Maximum atomic spin moment, change in volume per atom, maximum gap near the Fermi level and distance to the site's neighbours in nickel-doped crystals, computed values

The table lists maximum atomic spin moment, change in volume per atom, maximum gap near the Fermi level and distance to the site's neighbours for 13 nickel-doped crystals, all calculated at the PBE level with VASP.

| crystal | crystal structure | defect | max. spin moment of an atom (μB) | change in volume (%) | max. gap near the Fermi level (eV) | mean distance to neighbours (Å) |
|---|---|---|---|---|---|---|
| MnCO3 | R-3c | Ni-doped, cell of 40 atoms | 4.5 | -1.603 | 1.2 | 2.1290 |
| Li2HfWO6 | R3 | Ni-doped, cell of 40 atoms | 1.3 | 0.532 | 1.3 | 2.0764 |
| BaTiAl2O6 | R-3 | Ni-doped, cell of 40 atoms | 0.7 | 0.175 | 1.0 | 1.9955 |
| LaFe2BiO6 | R3 | Ni-doped, cell of 30 atoms | 3.7 | -1.390 | 0.4 | 2.0490 |
| Mg2CoO4 | spinel | Ni-doped, cell of 28 atoms | 3.0 | 0.061 | 0.2 | 1.8582 |
| CoCO3 | R-3c | Ni-doped, cell of 40 atoms | 2.6 | -0.425 | 0.5 | 2.1014 |
| Al3GaB2P6 | Cm | Ni-doped, cell of 36 atoms | 0.3 | -2.039 | 0.2 | 2.1916 |
| MgZn3O4 | P-4m2 | Ni-doped, cell of 32 atoms | 1.5 | -0.271 | 0.4 | 1.9765 |
| MgZnO2 | R3m | Ni-doped, cell of 28 atoms | 1.6 | -0.297 | 0.6 | 1.9982 |
| MgZn2O3 | Cm | Ni-doped, cell of 36 atoms | 1.6 | -0.222 | 0.6 | 1.9985 |
| CaMn2O4 | Fddd | Ni-doped, cell of 28 atoms | 3.5 | -2.039 | 0.5 | 2.1048 |
| Li2S | antifluorite | Ni-doped, cell of 48 atoms | 0.8 | -0.700 | 1.7 | 2.4142 |
| ScFeBi2O6 | R3 | Ni-doped, cell of 40 atoms | 3.9 | -1.314 | 0.6 | 2.0250 |

The distance to the site's neighbours hardly separates Ni-doped CoCO3 (2.1014 Å) from Ni-doped CaMn2O4 (2.1048 Å), yet the change in volume per atom does: -0.425 % against -2.039 %. Sorting by distance to the site's neighbours puts the crystals roughly, but not strictly, in order of falling change in volume per atom. Ni-doped Li2HfWO6 and Ni-doped MgZn3O4 go against this: Ni-doped Li2HfWO6 has the larger distance to the site's neighbours (2.0764 Å against 1.9765 Å), yet its change in volume per atom is larger, 0.532 % against -0.271 %. A further exception: Ni-doped Li2S has the larger distance to the site's neighbours (2.4142 Å against 2.1048 Å for Ni-doped CaMn2O4), but its change in volume per atom (-0.700 %) is larger than the -2.039 % of Ni-doped CaMn2O4. Averaged over the 4 crystals that contain magnesium, the change in volume per atom is -0.182 %, against -0.978 % for the rest.